Crystals of three elements: elastic constant C44 and elastic constant C33

Calculations with PET-MAD-S 1.6 in UPET give the elastic constant C44 and elastic constant C33 of the 12 crystals of three elements shown in the table.

\begin{tabular}{lrrr}
\hline
crystal & structure & C44 (GPa) & C33 (GPa) \\
\hline
Ca4SnBi & P4mm & 19.9 & 75 \\
InAu3Bi4 & P-3m1 & 19.8 & 78 \\
Al5RhW2 & P4/mmm & 87.2 & 296 \\
LiPTe2 & R3m & 3.9 & 31 \\
Hg4Te3Se & P-4m2 & 17.9 & 48 \\
Rb3BrCl2 & P-6m2 & 6.7 & 33 \\
NbAl2Ru3 & P-3m1 & 134.1 & 344 \\
K2AgI3 & P-3m1 & 10.3 & 27 \\
K3Na2Br5 & I4/mmm & 7.2 & 41 \\
HfV3N4 & R-3m & 168.6 & 386 \\
Ge7Te6Se & R3 & 32.1 & 28 \\
ZnCdSi & P-6m2 & 4.9 & 60 \\
\hline
\end{tabular}

Reading down the elastic constant C33 column, the highest value is that of HfV3N4, 386 GPa, and the lowest value is that of K2AgI3, 27 GPa. As a rule, though not without exception, a crystal with a higher elastic constant C33 also has a higher elastic constant C44. An exception: ZnCdSi has a higher elastic constant C33 than Ge7Te6Se (60 GPa and 28 GPa), but the elastic constant C44 of ZnCdSi, 4.9 GPa, is lower than that of Ge7Te6Se, 32.1 GPa.